The table lists the calculated elastic constant C12, elastic constant C13, maximum zone-centre phonon frequency without LO shift and elastic constant C44 of 15 crystals that contain cadmium, obtained at the MACE-MPA-0 level with MACE.

```json
[
  {"crystal": "CdCuO2", "structure": "P4/mmm", "C12 (GPa)": 169.8, "C13 (GPa)": 72, "max. phonon at Γ, no LO shift (cm⁻¹)": 514, "C44 (GPa)": 14},
  {"crystal": "CdCoO2", "structure": "R3m", "C12 (GPa)": 99.8, "C13 (GPa)": 84, "max. phonon at Γ, no LO shift (cm⁻¹)": 513, "C44 (GPa)": 11},
  {"crystal": "CdCu2O3", "structure": "P3m1", "C12 (GPa)": 94.5, "C13 (GPa)": 84, "max. phonon at Γ, no LO shift (cm⁻¹)": 521, "C44 (GPa)": 8},
  {"crystal": "Mg4CdO5", "structure": "R-3m", "C12 (GPa)": 83.3, "C13 (GPa)": 76, "max. phonon at Γ, no LO shift (cm⁻¹)": 574, "C44 (GPa)": 77},
  {"crystal": "Li6CdO4", "structure": "P4_2/nmc", "C12 (GPa)": 73.4, "C13 (GPa)": 39, "max. phonon at Γ, no LO shift (cm⁻¹)": 613, "C44 (GPa)": 34},
  {"crystal": "InCd2Ag4Pd", "structure": "R-3m", "C12 (GPa)": 66.5, "C13 (GPa)": 46, "max. phonon at Γ, no LO shift (cm⁻¹)": 134, "C44 (GPa)": 14},
  {"crystal": "NbAlCd2S6", "structure": "R3", "C12 (GPa)": 61.0, "C13 (GPa)": 36, "max. phonon at Γ, no LO shift (cm⁻¹)": 344, "C44 (GPa)": 3},
  {"crystal": "MgAlGa3CdS8", "structure": "R3m", "C12 (GPa)": 60.7, "C13 (GPa)": 47, "max. phonon at Γ, no LO shift (cm⁻¹)": 380, "C44 (GPa)": 24},
  {"crystal": "Li4CdRh2Pb", "structure": "R3m", "C12 (GPa)": 45.4, "C13 (GPa)": 33, "max. phonon at Γ, no LO shift (cm⁻¹)": 360, "C44 (GPa)": 17},
  {"crystal": "Mg2CdSnSe4", "structure": "P4/mmm", "C12 (GPa)": 43.9, "C13 (GPa)": 35, "max. phonon at Γ, no LO shift (cm⁻¹)": 200, "C44 (GPa)": 22},
  {"crystal": "Zn2Cd2HgS5", "structure": "R3m", "C12 (GPa)": 38.4, "C13 (GPa)": 37, "max. phonon at Γ, no LO shift (cm⁻¹)": 306, "C44 (GPa)": 16},
  {"crystal": "Cd2AsBr", "structure": "R-3m", "C12 (GPa)": 36.6, "C13 (GPa)": 27, "max. phonon at Γ, no LO shift (cm⁻¹)": 127, "C44 (GPa)": 3},
  {"crystal": "Cd4HgSe2S3", "structure": "R3m", "C12 (GPa)": 35.6, "C13 (GPa)": 32, "max. phonon at Γ, no LO shift (cm⁻¹)": 265, "C44 (GPa)": 11},
  {"crystal": "Li2CdSi2Sn", "structure": "R3m", "C12 (GPa)": 30.0, "C13 (GPa)": 29, "max. phonon at Γ, no LO shift (cm⁻¹)": 337, "C44 (GPa)": 20},
  {"crystal": "Cd5Te4Se", "structure": "I-4m2", "C12 (GPa)": 17.9, "C13 (GPa)": 30, "max. phonon at Γ, no LO shift (cm⁻¹)": 170, "C44 (GPa)": 18}
]
```

Among these crystals, Li6CdO4 had the highest maximum zone-centre phonon frequency without LO shift, at 613 cm⁻¹, and Cd2AsBr the lowest, at 127 cm⁻¹. The elastic constant C12 and the maximum zone-centre phonon frequency without LO shift tended to go up together in this table.

Not every pair followed this tendency. InCd2Ag4Pd had the higher elastic constant C12 (66.5 GPa against 30.0 GPa for Li2CdSi2Sn), yet its maximum zone-centre phonon frequency without LO shift was lower: 134 cm⁻¹ against 337 cm⁻¹. The comparison of CdCuO2 with Li6CdO4 turned up a further case. The elastic constant C12 of CdCuO2 was higher (169.8 GPa versus 73.4 GPa), and yet the maximum zone-centre phonon frequency without LO shift of CdCuO2 was lower (514 cm⁻¹ versus 613 cm⁻¹). Averaged over the 5 crystals that contain oxygen, the maximum zone-centre phonon frequency without LO shift came to 547 cm⁻¹. For the others it was 262 cm⁻¹.